**Table: maximum gap near the Fermi level and maximum atomic spin moment for point defects in crystals that contain magnesium**

Here I collect 11 point defects in crystals that contain magnesium together with their maximum gap near the Fermi level and maximum atomic spin moment. All values come from my own PBEsol calculations in GPAW.

| crystal | crystal structure | defect | max. gap near the Fermi level (eV) | max. spin moment of an atom (μB) |
|---|---|---|---|---|
| MgCdCl4 | – | Mg vacancy, sheet, cell of 23 atoms | 4.317 | 0.11 |
| Li6MgCl8 | Fm-3m | Cl vacancy (5-fold site), cell of 29 atoms | 3.532 | 0.06 |
| MgF2 | P4_2/mnm | Au-doped, cell of 24 atoms | 2.292 | 0.65 |
| Mg3CdS4 | R3m | In-doped, −1.5% biaxial strain in the (111) plane, cell of 32 atoms | 2.103 | 0.17 |
| Mg4Se3S | Pm | As-doped, cell of 32 atoms | 1.789 | 0.24 |
| Mg2SnO4 | spinel | Mg vacancy, cell of 27 atoms | 1.626 | 0.22 |
| MgFeF4 | Cmmm | Fe vacancy, cell of 23 atoms | 1.470 | 4.01 |
| MgH2 | Imma | H vacancy (2-fold site), cell of 71 atoms | 1.145 | 0.05 |
| MgZn2Te3 | P3m1 | Zn vacancy (site 4 of 4), cell of 35 atoms | 1.014 | 0.00 |
| MgMnO3 | R-3 | Au-doped, cell of 40 atoms | 0.763 | 2.65 |
| MgAlInO4 | R3m | Au-doped, cell of 28 atoms | 0.347 | 0.46 |

Here maximum gap near the Fermi level and maximum atomic spin moment do not follow each other in any obvious way.